Here you'll find 12 films with (10-11) faces. For each, the electron affinity and band gap were calculated with r2SCAN in the unnamed plane-wave code.

```
crystal            crystal structure                    film  electron affinity (eV)  band gap (eV)
MgZn2N2(10-11)                 P-3m1                   7.7 Å                    3.32            0.7
BaCd2As2(10-11)                P-3m1                   6.9 Å                    3.50            0.8
Si(10-11)                   P6_3/mmc        10.3 Å, H-capped                    3.70            1.0
GeO2(10-11)                   P3_121                   3.4 Å                    5.86            1.4
CaMg2Sb2(10-11)                P-3m1                   7.1 Å                    3.69            1.4
SrMg2As2(10-11)                P-3m1                  16.9 Å                    2.13            1.8
ZnGeO3(10-11)                    R-3                  16.5 Å                    4.89            2.4
Li2Nb2SeO5(10-11)                  –  9 Å, Se at the surface                    4.50            2.5
Hf2CN4(10-11)                  P-3m1                  11.3 Å                    2.69            3.1
KSbO3(10-11)                     R-3                   9.1 Å                    1.73            3.2
TiZnO3(10-11)                    R-3                  16.7 Å                    3.72            3.2
ZrGe2O6(10-11)                 P-31m                  12.4 Å                    3.63            3.8
```

There is no clear connection between the band gap and the electron affinity for these crystals. The electron affinity ranges from 1.73 eV for KSbO3(10-11) up to 5.86 eV for GeO2(10-11). For the 3 crystals that contain germanium, the mean electron affinity comes to 4.79 eV. The remaining crystals average 3.22 eV.